# Minimum direct gaps of crystals of space group I-42d

We calculated the minimum direct gaps of 11 crystals of space group I-42d with DD-r2SCANH in VASP 6.6.1. The results are collected in the table below. The crystal structures were relaxed beforehand with a different method, HSE06. Only the mean atomic mass does not come from the calculations. It is computed from the formula.

| crystal | mean atomic mass (u) | minimum direct gap (eV) |
|---|---|---|
| SiO2 | 20 | 10.6 |
| Mg2GeO4 | 26 | 7.0 |
| SiS2 | 31 | 5.1 |
| GeSe2 | 77 | 3.1 |
| AgGaS2 | 60 | 2.6 |
| AlAgTe2 | 98 | 2.3 |
| AlAuS2 | 72 | 2.2 |
| Al2GeSe | 51 | 2.1 |
| CdGeP2 | 62 | 1.6 |
| AlAuSe2 | 95 | 1.3 |
| AlAuTe2 | 120 | 1.2 |

In general, the minimum direct gap is smaller where the mean atomic mass is higher, although there are exceptions. Compare GeSe2 and Al2GeSe. GeSe2 has the higher mean atomic mass, 77 u against 51 u. Its minimum direct gap, however, is larger: 3.1 eV against 2.1 eV. Consider the series AlAuS2 2.2 eV, AlAuSe2 1.3 eV, AlAuTe2 1.2 eV. One element is replaced by the next one down the same group, and each time the minimum direct gap decreases. The mean minimum direct gap is 1.8 eV for the 5 crystals that contain aluminium and 5.0 eV for the crystals that do not.